Shear modulus and bulk modulus for a set of crystals that contain manganese

Here we look at 19 crystals that contain manganese. Their shear modulus and bulk modulus were calculated in SevenNet 0.13.0 with SevenNet-l3i5, and the table below shows the results.

\begin{tabular}{lrrr}
\hline
crystal & structure & shear modulus (GPa) & bulk modulus (GPa) \\
\hline
MnSe & zinc blende & 5.4 & 56 \\
V2MnCuO7 & C2 & 23.1 & 50 \\
MnZnO2 & P3m1 & 24.3 & 95 \\
MnBeSe2 & P-4m2 & 25.0 & 70 \\
MnCoSb4 & P2/m & 25.5 & 58 \\
Mn3Zn2Au & P-3m1 & 26.5 & 110 \\
Mn2ZnPt & P4/mmm & 32.5 & 108 \\
Ba2MnCdO4 & P4/mmm & 32.5 & 52 \\
Mn2Ag3Pd3 & I4mm & 35.0 & 108 \\
MnAlGaFeF10 & Cm & 37.9 & 84 \\
MnAlSn & P4/nmm & 41.1 & 65 \\
ThMn2Ge2 & I4/mmm & 41.5 & 101 \\
MnSbO3 & P6\_3/mmc & 43.0 & 136 \\
MnCoNi3Pd3 & Pmm2 & 69.1 & 158 \\
MnFeNi3Pt3 & P-4m2 & 72.2 & 241 \\
Sr2MnAlO6 & P4/mmm & 73.0 & 140 \\
Mn5CoPt2 & I4/mmm & 74.1 & 168 \\
MnMoB8 & P2/m & 121.7 & 230 \\
MnCrB8 & P2/m & 134.5 & 203 \\
\hline
\end{tabular}

As for the shear modulus, the two ends of the range are marked by MnCrB8 with 134.5 GPa and by MnSe with 5.4 GPa. On the whole, the bulk modulus rises along with the shear modulus: where the shear modulus is higher, the bulk modulus is usually higher too. Not every pair follows the trend. Compare MnAlSn and Mn3Zn2Au: the shear modulus is 41.1 GPa for MnAlSn and 26.5 GPa for Mn3Zn2Au, while the bulk modulus is 65 GPa and 110 GPa, so here the bulk modulus is lower for the crystal whose shear modulus is higher. Compare also Ba2MnCdO4 with MnZnO2. Although Ba2MnCdO4 has the higher shear modulus, 32.5 GPa as opposed to 24.3 GPa, the bulk modulus of Ba2MnCdO4 is lower: 52 GPa against 95 GPa for MnZnO2.